## Table of distance to the site's neighbours and substitution energy for point defects in crystals that contain germanium

This table holds distance to the site's neighbours and substitution energy for 8 point defects in crystals that contain germanium. The values come from PBE calculations in Quantum ESPRESSO.

| crystal | crystal structure | defect | mean distance to neighbours (Å) | substitution energy (eV) |
|---|---|---|---|---|
| Hf2SiGeO8 | I-4 | Ta-doped, cell of 24 atoms | 2.189 | 3.861 |
| Si2GeN4 | R3m | C-doped, cell of 28 atoms | 1.945 | 3.493 |
| GeSnO4 | P2/c | Bi-doped, cell of 24 atoms | 2.184 | 3.140 |
| Si6GeC | R3 | As-doped, cell of 32 atoms | 2.301 | 0.424 |
| Ba3Al3SiGe2 | R32 | Zn-doped, cell of 36 atoms | 2.506 | 0.406 |
| Nb3Ge | Pm-3n | As-doped, cell of 32 atoms | 2.879 | -0.293 |
| ZrGeTe | P4/nmm | Se-doped, cell of 24 atoms | 3.232 | -0.646 |
| SrLi2HfGe2 | P-62m | As-doped, cell of 36 atoms | 2.641 | -0.916 |

Crystals with a larger distance to the site's neighbours mostly have a lower substitution energy. Ta-doped Hf2SiGeO8 runs against this: its distance to the site's neighbours is larger than that of C-doped Si2GeN4 (2.189 Å against 1.945 Å), but its substitution energy is higher (3.861 eV against 3.493 eV). The substitution energy is highest for Ta-doped Hf2SiGeO8 (3.861 eV) and lowest for As-doped SrLi2HfGe2 (-0.916 eV). The 4 crystals that contain silicon have a mean substitution energy of 2.046 eV, the others one of 0.321 eV. Each defect is neutral, and its energy assumes that atoms are exchanged with the pure elements.